### Calculated net spin moments per atom for crystals that contain nickel

For 6 crystals that contain nickel, the net spin moments per atom were calculated with revTPSS, using VASP, and are listed in the table. The crystal structures had been relaxed with r2SCAN before these calculations. The mean atomic mass is not a result of the calculations. It follows directly from the formula.

```
crystal     structure  mean atomic mass (u)  net moment per atom (μB)
CrFeNiPt         Pmm2                 90.40                     0.000
V2NiPt5Si8         Pm                 85.04                     0.181
CoNi6Pt          Pmm2                 75.77                     0.777
Fe6NiPt         P-6m2                 73.61                     2.200
LaNi5          P6/mmm                 72.06                     0.259
NiCO3            R-3c                 23.74                     0.000
```

Knowing the mean atomic mass of a crystal here says little about its net spin moment per atom.